# Tabulated estimated Vickers hardness and minimum optical phonon frequency of crystals that contain arsenic

For 10 crystals that contain arsenic, the estimated Vickers hardness and minimum optical phonon frequency were calculated with PBEsol in VASP 6.6.1. The results are given in the following table.

| crystal | structure | estimated Vickers hardness (GPa) | min. optical phonon at Γ (cm⁻¹) |
|---|---|---|---|
| B4AsPN2 | P-42m | 29 | 282.70 |
| BSi2As | I-42d | 13 | 143.34 |
| GaBAsP | R3m | 11 | 98.13 |
| Ga2BAsP2 | I-4m2 | 9 | 78.48 |
| Al3B2As3P2 | Imm2 | 9 | 64.60 |
| InBAsP | Pmn2_1 | 8 | 49.87 |
| Ga4AsP3 | P-4m2 | 8 | 73.53 |
| Al4AsP3 | Amm2 | 7 | 81.65 |
| GaAl3As4 | R3m | 6 | 54.02 |
| Al2In3As3P2 | R3m | 5 | 35.96 |

As a rule, though not without exceptions, the crystals with the higher estimated Vickers hardness are also those with the higher minimum optical phonon frequency. This does not hold for Al3B2As3P2 and Al4AsP3. The estimated Vickers hardness is 9 GPa for Al3B2As3P2 and 7 GPa for Al4AsP3, whereas the minimum optical phonon frequency is 64.60 cm⁻¹ for Al3B2As3P2 and 81.65 cm⁻¹ for Al4AsP3, so that the minimum optical phonon frequency of Al3B2As3P2 is lower.

Separating the 4 crystals that contain aluminium from the rest gives mean minimum optical phonon frequencies of 59.06 cm⁻¹ and 121.01 cm⁻¹, respectively. The highest minimum optical phonon frequency in the table belongs to B4AsPN2 (282.70 cm⁻¹). The lowest belongs to Al2In3As3P2 (35.96 cm⁻¹).

Calculations of this kind do not establish whether all of these crystals can be made, and some of them exist only on paper.